This table covers 9 films that contain zinc. For each one it gives the mean nearest-neighbour distance, electron affinity, surface energy and band gap. We calculated these with PBE, using VASP 6.6.1.

```
crystal           crystal structure   film  mean nearest-neighbour distance (Å)  electron affinity (eV)  surface energy (J/m²)  band gap (eV)
LaZnSbO(100)                 P4/nmm  4.2 Å                                2.436                   3.007                    0.5           0.57
Mg3ZnO4(11-20)                 P3m1  4.9 Å                                1.920                   3.090                    1.2           2.26
ZnBeSe2(11-20)                 P3m1  7.7 Å                                2.256                   3.265                    0.2           2.66
Zn4CdTeS4(11-20)                R3m  4.0 Å                                2.324                   3.381                    0.2           2.56
MnZnTeO(11-20)                 P3m1  3.9 Å                                2.097                   3.417                   −0.1           0.92
Zn3HgS4(010)                     Cm  3.9 Å                                2.297                   3.689                    0.2           2.49
Mg2Zn3O5(100)                  C2/m  6.8 Å                                2.039                   3.891                    0.8           1.31
ZnO(110)                zinc blende  4.9 Å                                1.914                   4.358                    0.9           1.50
ZnGeN2(010)                  Pna2_1  9.7 Å                                1.881                   4.456                    1.6           1.52
```

The largest electron affinity belongs to ZnGeN2(010), with 4.456 eV. The smallest electron affinity belongs to LaZnSbO(100), with 3.007 eV. In most cases, a larger mean nearest-neighbour distance goes with a smaller electron affinity. There may be exceptions. Zn3HgS4(010) does not fit the trend when compared with Mg3ZnO4(11-20). It has the larger mean nearest-neighbour distance of the two (2.297 Å and 1.920 Å). However, its electron affinity is larger (3.689 eV and 3.090 eV).